For 9 crystals of space group Imma, the table gives the density and Poisson's ratio as calculated with SevenNet-l3i5. The calculations were run in SevenNet 0.13.0. Unlike the other columns, the mean atomic mass needs no calculation, since it is fixed by the formula alone.

| crystal | mean atomic mass (u) | density (g/cm³) | Poisson's ratio |
|---|---|---|---|
| NiPd | 82.6 | 10.2 | 0.3317 |
| GaBiO3 | 65.3 | 9.0 | 0.3297 |
| BaSrCl2F2 | 55.6 | 4.1 | 0.3161 |
| K2Mg2SbAs | 53.9 | 2.9 | 0.2787 |
| TiMoN | 52.6 | 7.2 | 0.3280 |
| Y2ZrHfO7 | 50.9 | 6.3 | 0.2756 |
| MgGaInO4 | 39.0 | 5.4 | 0.3116 |
| TiVC2 | 30.7 | 5.3 | 0.2414 |
| MgAlGaO4 | 26.4 | 4.3 | 0.2945 |

In this table, a higher Poisson's ratio mostly goes along with a higher mean atomic mass. One exception is MgGaInO4 compared with K2Mg2SbAs: its Poisson's ratio is higher, 0.3116 against 0.2787, but its mean atomic mass of 39.0 u is lower than the 53.9 u of K2Mg2SbAs.